Crystals that contain fluorine, maximum atomic spin moment and mean nearest-neighbour distance

Below are maximum atomic spin moment and mean nearest-neighbour distance for 7 crystals that contain fluorine. The values were computed with revPBE, using SIESTA. The mean atomic mass is not a calculated result. It follows from the formula.

```
crystal,structure,max. spin moment of an atom (μB),mean atomic mass (u),mean nearest-neighbour distance (Å)
HfMoN2F2,P-4m2,1.757,57,2.1857
FeSnF4,Cmmm,3.696,42,2.1552
MnFeF4,Cmmm,4.631,31,2.1027
FeCoF4,Cmmm,3.780,32,2.0570
FeNiF4,Cmmm,3.776,32,2.0499
CuSnF6,R-3,0.740,37,2.0486
Cr2F5,C2/c,3.723,28,1.9495
```

The table shows a tendency toward a lower mean atomic mass in crystals with a larger maximum atomic spin moment. Compare FeCoF4 and Cr2F5: maximum atomic spin moment 3.780 μB against 3.723 μB, mean atomic mass 32 u against 28 u. Here the larger maximum atomic spin moment comes with a mean atomic mass that is higher. Of the crystals listed, 4 contain iron. Their mean maximum atomic spin moment is 3.971 μB, against 2.073 μB for the others. The maximum atomic spin moment of FeSnF4 (3.696 μB) is close to that of Cr2F5 (3.723 μB). Their mean atomic masses differ clearly: 42 u against 28 u.